**Crystals of three elements and their calculated band gaps**

I ran PBE+D3(BJ) calculations in Quantum ESPRESSO for 14 crystals of three elements, and the table gives the resulting band gaps. The geometries used here come from an earlier relaxation with PBEsol. For clarity, the mean atomic mass is derived from the formula and is not a calculated result.

```
crystal   structure  mean atomic mass (u)  band gap (eV)
Ca2AuN         Cmcm                 72.78          0.000
GaAlP2         P3m1                 39.66          1.589
Al3InN4        P3m1                 31.47          1.478
CdSnO3          R32                 55.82          0.546
Al2InP3        P3m1                 43.62          1.298
Si3Ge3N8         R3                 29.59          2.965
MgZnO2       Pmn2_1                 30.42          1.906
KIO3            R3m                 42.80          2.196
Cd3HgTe4       P3m1                131.03          0.248
Al2AsP         P3m1                 39.96          1.701
BaCa2S3       P-3m1                 52.28          2.006
MgAl2O4      spinel                 20.32          5.289
BaLaCd4       F-43m                120.98          0.000
Mg3CdO4       Pm-3m                 31.17          1.142
```

The mean atomic mass and the band gap broadly move in opposite directions. Crystals with a higher mean atomic mass mostly have a smaller band gap. This does not hold for BaCa2S3 and Mg3CdO4. Although the mean atomic mass of BaCa2S3 is higher (52.28 u compared with 31.17 u), its band gap is larger (2.006 eV compared with 1.142 eV). The 4 crystals that contain cadmium have a mean band gap of 0.484 eV, against 2.043 eV for the others.